Density, maximum zone-centre phonon frequency without LO shift and Debye temperature computed for a set of crystals of four elements

We ran PET-OMat-S calculations in UPET on 11 crystals of four elements and collected their density, maximum zone-centre phonon frequency without LO shift and Debye temperature in the table below.

| crystal | structure | density (g/cm³) | max. phonon at Γ, no LO shift (cm⁻¹) | elastic Debye temperature (K) |
|---|---|---|---|---|
| Mg2SiGeN4 | Pc | 3.7 | 853.59 | 734.9 |
| K2RuMoO6 | P4/mmm | 5.0 | 681.51 | 638.8 |
| CaCr4CoO8 | F-43m | 4.4 | 686.04 | 519.2 |
| MnCo2Ni4Ru | Pmm2 | 9.2 | 268.93 | 443.5 |
| Al3Ga3As4P2 | Cm | 4.0 | 411.26 | 378.2 |
| Ga4SbAs2P | Cm | 4.9 | 329.81 | 310.6 |
| ZnNiCuPt | Pmm2 | 12.2 | 225.62 | 296.1 |
| Ni3CuAu2Sn6 | P-3m1 | 9.6 | 241.69 | 243.8 |
| LaZnAuSb2 | P3m1 | 7.5 | 166.65 | 193.8 |
| BaHfBiSb | R3m | 8.0 | 131.49 | 178.5 |
| NiCuAg2Sn2 | Immm | 8.7 | 181.90 | 170.6 |

No crystal in the table has a Debye temperature above that of Mg2SiGeN4 (734.9 K) or below that of NiCuAg2Sn2 (170.6 K). Where the Debye temperature is higher, the maximum zone-centre phonon frequency without LO shift is usually higher too. Take K2RuMoO6 (Debye temperature 638.8 K, maximum zone-centre phonon frequency without LO shift 681.51 cm⁻¹) and CaCr4CoO8 (Debye temperature 519.2 K, maximum zone-centre phonon frequency without LO shift 686.04 cm⁻¹). The first has the higher Debye temperature, but its maximum zone-centre phonon frequency without LO shift is lower, which goes against the trend. For the 3 entries that contain antimony, the mean Debye temperature comes to 227.6 K. For all other entries it is 428.1 K.